### Calculated band gap, mean nearest-neighbour distance, elastic constant C44 and longitudinal speed of sound for a set of crystals that contain selenium

We report band gap, mean nearest-neighbour distance, elastic constant C44 and longitudinal speed of sound of 12 crystals that contain selenium, all computed with PBE+D3(BJ) using CP2K.

```
crystal       structure  band gap (eV)  mean nearest-neighbour distance (Å)  C44 (GPa)  longitudinal speed of sound (km/s)
Zn3SeS2           I-4m2            1.7                                 2.36         43                                4.98
ZnSe           wurtzite            1.3                                 2.46         22                                4.34
Mg4ZnSe5           I4/m            0.9                                 2.70         46                                5.34
GaCu2BSe4           I-4            0.9                                 2.21         41                                4.70
Cd3SeS2           I-4m2            0.8                                 2.57         22                                3.89
ZnCd2SeS2          P3m1            0.7                                 2.46         13                                4.04
CdSe           wurtzite            0.6                                 2.66         12                                3.52
LiAgSe     half-Heusler            0.3                                 2.66         19                                3.71
SnSe2             Fd-3m            0.2                                 2.74         28                                3.38
CdSe          rock salt            0.0                                 2.83         26                                4.01
AlInSe3        P6_3/mmc            0.0                                 2.56         32                                4.25
ZnHgSe2            P3m1            0.0                                 2.52         15                                3.36
```

The elastic constant C44 ranges from 12 GPa for CdSe (wurtzite) to 46 GPa for Mg4ZnSe5. Where the longitudinal speed of sound is higher, the elastic constant C44 is usually higher too. The trend does not hold for ZnCd2SeS2 and SnSe2: with a higher longitudinal speed of sound (4.04 km/s against 3.38 km/s), ZnCd2SeS2 has a lower elastic constant C44 (13 GPa against 28 GPa). The mean elastic constant C44 is 18 GPa for the 4 crystals that contain cadmium and 31 GPa for all others.